This data set holds 10 crystals of space group P-6m2 that contain sulfur with their lattice parameter a and elastic constant C11, all calculated with r2SCAN+rVV10 using the unnamed plane-wave code.

<table>
<tr><th>crystal</th><th>a (Å)</th><th>C11 (GPa)</th></tr>
<tr><td>ZrWTe2S2</td><td>3.3278</td><td>82</td></tr>
<tr><td>Cu2SeS</td><td>3.6416</td><td>134</td></tr>
<tr><td>ZrMoS4</td><td>3.3658</td><td>169</td></tr>
<tr><td>WMoTe2S2</td><td>3.3343</td><td>176</td></tr>
<tr><td>Ni2SeS</td><td>3.5141</td><td>181</td></tr>
<tr><td>WMoSe2S2</td><td>3.2324</td><td>219</td></tr>
<tr><td>CrMoS4</td><td>3.1104</td><td>225</td></tr>
<tr><td>WMo3S8</td><td>3.1722</td><td>238</td></tr>
<tr><td>WMoS4</td><td>3.1714</td><td>244</td></tr>
<tr><td>W3MoS8</td><td>3.1706</td><td>250</td></tr>
</table>

A higher elastic constant C11 tended to go with a smaller lattice parameter a in this table. An example that did not follow was Ni2SeS against ZrWTe2S2. The elastic constant C11 was 181 GPa for Ni2SeS and 82 GPa for ZrWTe2S2, yet the lattice parameter a of Ni2SeS (3.5141 Å) was larger than that of ZrWTe2S2 (3.3278 Å). W3MoS8 came out with the highest elastic constant C11 (250 GPa), while ZrWTe2S2 had the lowest (82 GPa).